## Crystals of space group Fd-3m: net spin moment per atom and mean nearest-neighbour distance

For 11 crystals of space group Fd-3m, the net spin moment per atom and mean nearest-neighbour distance were obtained from PBE calculations carried out with GPAW, and the results are collected in the following table. Unlike the other columns, the mean atomic mass is determined by the formula alone and was not calculated.

<table>
<tr><th>crystal</th><th>net moment per atom (μB)</th><th>mean nearest-neighbour distance (Å)</th><th>mean atomic mass (u)</th></tr>
<tr><td>Fe</td><td>2.340</td><td>2.481</td><td>55.8</td></tr>
<tr><td>MnTe2</td><td>0.987</td><td>2.685</td><td>103.4</td></tr>
<tr><td>MnSe2</td><td>0.972</td><td>2.483</td><td>71.0</td></tr>
<tr><td>CsCr2O6</td><td>0.109</td><td>1.979</td><td>37.0</td></tr>
<tr><td>FeO2</td><td>0.667</td><td>1.903</td><td>29.3</td></tr>
<tr><td>TiCrC2</td><td>0.222</td><td>2.083</td><td>31.0</td></tr>
<tr><td>MnO2</td><td>1.000</td><td>1.929</td><td>29.0</td></tr>
<tr><td>CuO2</td><td>0.331</td><td>1.951</td><td>31.8</td></tr>
<tr><td>KFe2S6</td><td>0.452</td><td>2.381</td><td>38.1</td></tr>
<tr><td>MnS2</td><td>0.981</td><td>2.345</td><td>39.7</td></tr>
<tr><td>CsMo2O6</td><td>0.107</td><td>2.085</td><td>46.8</td></tr>
</table>

Among the crystals in the table, MnTe2 has the largest mean nearest-neighbour distance, at 2.685 Å, while FeO2 has the smallest, at 1.903 Å. As a rule, those crystals whose mean nearest-neighbour distance is larger also have a mean atomic mass that is higher. Not every crystal fits. KFe2S6 has a larger mean nearest-neighbour distance than CsMo2O6 (2.381 Å against 2.085 Å), but a lower mean atomic mass (38.1 u against 46.8 u).